## Mean nearest-neighbour distance and density of crystals of space group R-3m

Below are the mean nearest-neighbour distance and density of 17 crystals of space group R-3m. They come from PBE calculations in GPAW. The mean atomic mass comes from the chemical formula, not from the calculations.

| crystal | mean nearest-neighbour distance (Å) | density (g/cm³) | mean atomic mass (u) |
|---|---|---|---|
| Li4AsCl | 2.5279 | 1.927 | 23.02 |
| Al2CS | 2.2228 | 3.320 | 24.51 |
| Nb2MoB6 | 1.9773 | 7.021 | 38.51 |
| YOF | 2.3228 | 5.179 | 41.30 |
| MgSnN2 | 2.2436 | 6.177 | 42.76 |
| NaLaO2 | 2.5032 | 4.867 | 48.47 |
| K2Sn2O3 | 2.3376 | 3.870 | 51.94 |
| CsCuF2 | 2.5255 | 5.354 | 58.61 |
| CaZrAs2 | 2.8081 | 5.033 | 70.29 |
| Zn12WMo | 2.7190 | 7.759 | 76.02 |
| La2PN | 2.7855 | 5.863 | 80.70 |
| ZnAg | 2.8034 | 8.819 | 86.62 |
| Y4MgScIr2 | 3.0385 | 7.376 | 101.17 |
| RbLuSe2 | 3.0014 | 5.781 | 104.59 |
| TaV | 2.8202 | 11.593 | 115.95 |
| K2NaAu3Sb2 | 3.0461 | 6.394 | 116.95 |
| In2Te3 | 2.9696 | 6.443 | 122.49 |

The mean nearest-neighbour distance is largest for K2NaAu3Sb2, at 3.0461 Å, and smallest for Nb2MoB6, at 1.9773 Å. The mean atomic mass largely follows the mean nearest-neighbour distance. Crystals with a larger mean nearest-neighbour distance mostly show a higher mean atomic mass. An exception is Li4AsCl. Its mean nearest-neighbour distance of 2.5279 Å is larger than the 2.2436 Å of MgSnN2. Its mean atomic mass of 23.02 u is lower than the 42.76 u of MgSnN2. CaZrAs2 and TaV nearly match in mean nearest-neighbour distance: 2.8081 Å against 2.8202 Å. In mean atomic mass they do not: 70.29 u against 115.95 u.